The table below gives the elastic constant C44 and maximum zone-centre phonon frequency without LO shift of 10 crystals of space group P-6m2, as calculated with SevenNet-0 in SevenNet. Some of the crystals here exist only on paper, and calculations of this kind cannot show whether all of them can be made.

\begin{tabular}{lrr}
\hline
crystal & C44 (GPa) & max. phonon at Γ, no LO shift (cm⁻¹) \\
\hline
Ta3Nb2N5 & 144.0 & 604.73 \\
Ti2TaSiC2 & 105.6 & 649.08 \\
TaVCN & 73.8 & 477.68 \\
ZrCo6Si3Ge3 & 48.7 & 461.80 \\
CoNi2Pd & 48.4 & 297.17 \\
TaVN2 & 37.8 & 493.60 \\
Co4NiGe & 27.0 & 281.34 \\
Al5CuIr & 26.0 & 515.83 \\
TiPdRu2Si2 & 24.5 & 349.22 \\
Ti2V & 11.1 & 132.15 \\
\hline
\end{tabular}

Of all crystals listed, Ti2TaSiC2 has the highest maximum zone-centre phonon frequency without LO shift, at 649.08 cm⁻¹, and Ti2V the lowest, at 132.15 cm⁻¹. A tendency can be seen for the elastic constant C44 to be higher where the maximum zone-centre phonon frequency without LO shift is higher. This does not hold for Al5CuIr and ZrCo6Si3Ge3. The maximum zone-centre phonon frequency without LO shift of Al5CuIr is higher (515.83 cm⁻¹ against 461.80 cm⁻¹), but its elastic constant C44 is lower, at 26.0 GPa against 48.7 GPa. Likewise, TiPdRu2Si2 does not follow the tendency when set beside Co4NiGe. At 349.22 cm⁻¹, its maximum zone-centre phonon frequency without LO shift is higher than the 281.34 cm⁻¹ of Co4NiGe, while its elastic constant C44 (24.5 GPa) is lower than that of Co4NiGe (27.0 GPa). Averaged over the 4 crystals that contain tantalum, the maximum zone-centre phonon frequency without LO shift comes to 556.27 cm⁻¹. The other crystals give a mean of 339.59 cm⁻¹.